# Crystals of three elements: density, volume per atom and minimum direct gap

The table lists the density, volume per atom and minimum direct gap of 16 crystals of three elements, calculated with LDA in VASP 6.6.1.

```json
[
  {"crystal": "Rb3ICl2", "structure": "P-6m2", "density (g/cm³)": 3.5, "volume per atom (Å³)": 36.2, "minimum direct gap (eV)": 3.228},
  {"crystal": "Ga5AsP4", "structure": "R3m", "density (g/cm³)": 4.5, "volume per atom (Å³)": 20.1, "minimum direct gap (eV)": 1.293},
  {"crystal": "AlGa4N5", "structure": "R3m", "density (g/cm³)": 5.7, "volume per atom (Å³)": 10.9, "minimum direct gap (eV)": 2.243},
  {"crystal": "ZnCdF4", "structure": "Cmmm", "density (g/cm³)": 5.5, "volume per atom (Å³)": 12.8, "minimum direct gap (eV)": 2.767},
  {"crystal": "Ga8As7P", "structure": "P3m1", "density (g/cm³)": 5.3, "volume per atom (Å³)": 21.7, "minimum direct gap (eV)": 0.570},
  {"crystal": "In5BN6", "structure": "P31m", "density (g/cm³)": 7.1, "volume per atom (Å³)": 13.0, "minimum direct gap (eV)": 0.241},
  {"crystal": "TiSiC2", "structure": "P3m1", "density (g/cm³)": 3.7, "volume per atom (Å³)": 11.3, "minimum direct gap (eV)": 0.991},
  {"crystal": "LiTaO3", "structure": "cubic perovskite", "density (g/cm³)": 6.5, "volume per atom (Å³)": 12.0, "minimum direct gap (eV)": 3.018},
  {"crystal": "Al5GaN6", "structure": "R3", "density (g/cm³)": 3.8, "volume per atom (Å³)": 10.4, "minimum direct gap (eV)": 3.931},
  {"crystal": "GaIn2P3", "structure": "Cm", "density (g/cm³)": 4.7, "volume per atom (Å³)": 23.0, "minimum direct gap (eV)": 0.719},
  {"crystal": "YAl3O6", "structure": "R3", "density (g/cm³)": 4.7, "volume per atom (Å³)": 9.4, "minimum direct gap (eV)": 5.154},
  {"crystal": "NaRhO2", "structure": "R-3m", "density (g/cm³)": 6.4, "volume per atom (Å³)": 10.3, "minimum direct gap (eV)": 1.409},
  {"crystal": "ZnIn2S4", "structure": "spinel", "density (g/cm³)": 4.9, "volume per atom (Å³)": 20.6, "minimum direct gap (eV)": 1.429},
  {"crystal": "Li2SO3", "structure": "Cc", "density (g/cm³)": 2.6, "volume per atom (Å³)": 10.0, "minimum direct gap (eV)": 4.840},
  {"crystal": "Li2SeO3", "structure": "Cc", "density (g/cm³)": 3.6, "volume per atom (Å³)": 10.8, "minimum direct gap (eV)": 3.948},
  {"crystal": "ScAlO3", "structure": "R32", "density (g/cm³)": 4.1, "volume per atom (Å³)": 9.8, "minimum direct gap (eV)": 4.460}
]
```

Crystals with a larger volume per atom mostly have a smaller minimum direct gap. The tendency does not hold for Rb3ICl2 and TiSiC2. With a volume per atom of 36.2 Å³ against 11.3 Å³, Rb3ICl2 still has a minimum direct gap of 3.228 eV, which is larger than the 0.991 eV of TiSiC2.

Likewise, LiTaO3 has a larger volume per atom than NaRhO2 (12.0 Å³ against 10.3 Å³) but a minimum direct gap that is larger (3.018 eV against 1.409 eV). Among the 3 crystals that contain indium, the minimum direct gap averages 0.796 eV. The other crystals average 2.912 eV. The volume per atom hardly separates Al5GaN6 (10.4 Å³) from NaRhO2 (10.3 Å³). The minimum direct gap does, at 3.931 eV against 1.409 eV. Of all entries, YAl3O6 reaches the largest minimum direct gap with 5.154 eV, while In5BN6 stays at 0.241 eV, the smallest value listed.